Using r2SCAN as implemented in the unnamed code, the density and static permittivity were computed for 7 crystals that contain tellurium. The table summarizes these values.

| crystal | density (g/cm³) | static relative permittivity |
|---|---|---|
| BaTe2O6 (Cmcm) | 6.117 | 26.9 |
| KBiTe2 (R-3m) | 5.611 | 34.5 |
| ZnBeTeSe (P1) | 5.133 | 9.3 |
| BeTe (zinc blende) | 5.012 | 8.2 |
| Mg2AlCuTe4 (I-42m) | 4.421 | 8.5 |
| Sr2TeS (P4/mmm) | 4.219 | 17.3 |
| Ca2MgTe3 (Cc) | 3.328 | 6.6 |

- The highest density in the table belongs to BaTe2O6 (6.117 g/cm³), while Ca2MgTe3 has the lowest (3.328 g/cm³).
- In general, the static permittivity is higher where the density is higher, with some exceptions.
- A case that does not fit is that of BeTe and Sr2TeS. The density is 5.012 g/cm³ for BeTe and 4.219 g/cm³ for Sr2TeS, and the static permittivity is 8.2 and 17.3, so the crystal with the higher density here has the lower static permittivity.